# A table of volume per atom and formation energy for crystals that contain gallium

For this table we took 9 crystals that contain gallium and ran PBE calculations in GPAW 26.7.0 to get their volume per atom and formation energy. The mean atomic mass in the table was not a calculated result. It followed directly from the formula. With PBE, volumes tend to come out a little larger than measured, which makes densities a little too low. The calculations said nothing about whether all of these crystals can be made. A few of them exist only on paper.

| crystal | structure | volume per atom (Å³) | formation energy (eV/atom) | mean atomic mass (u) |
|---|---|---|---|---|
| GaIn2Sb3 | P3m1 | 34.05 | −0.13 | 110.8 |
| GaInTeSe | Amm2 | 28.98 | −0.39 | 97.8 |
| GaAuSeS | I2_12_12_1 | 23.81 | −0.35 | 94.4 |
| Ga3Sb2As | P3m1 | 27.96 | −0.21 | 87.9 |
| AlGa2SbAs2 | I-4m2 | 25.73 | −0.31 | 73.0 |
| Li4Ga3InSe8 | R3m | 24.93 | −0.81 | 61.5 |
| SrAl3Ga | Cccm | 22.46 | −0.26 | 47.7 |
| AlGa5P6 | P3m1 | 21.24 | −0.44 | 46.8 |
| Sc2GaInO6 | P-3m1 | 12.53 | −2.46 | 37.0 |

Of all the crystals, GaIn2Sb3 had the largest volume per atom, 34.05 Å³, and Sc2GaInO6 had the smallest volume per atom, 12.53 Å³. On the whole, volume per atom and mean atomic mass moved together here. Where the volume per atom was larger, the mean atomic mass was mostly higher. One exception was AlGa2SbAs2 against GaAuSeS. AlGa2SbAs2 had the larger volume per atom (25.73 Å³ against 23.81 Å³), yet its mean atomic mass was lower, 73.0 u against 94.4 u. When we split the table, the 3 crystals that contain antimony averaged a volume per atom of 29.25 Å³ and the rest one of 22.32 Å³.